# Minimum direct gap, Poisson's ratio and elastic constant C12 for a set of crystals of space group P-4m2

The table below lists the minimum direct gap, Poisson's ratio and elastic constant C12 of 9 crystals of space group P-4m2, all calculated with PBEsol in VASP.

```
crystal      minimum direct gap (eV)  Poisson's ratio  C12 (GPa)
ScInN2                         1.918            0.358       76.1
GaInN2                         0.292            0.298       60.4
Ga3InN4                        0.862            0.283       58.2
CsKZnSe2                       1.060            0.391       28.8
Si5Ge3                         0.504            0.218       28.0
Cd4Te3Se                       0.516            0.352       26.9
GeSiC2                         1.748            0.177       26.2
Al2SbAs                        0.619            0.272       26.2
Al2Ga2Sb3As                    0.543            0.263       22.4
```

Judging from these values, minimum direct gap and Poisson's ratio are not related in any evident manner. Averaged over the 3 crystals that contain gallium, the minimum direct gap is 0.566 eV. For the remaining crystals the mean is 1.061 eV.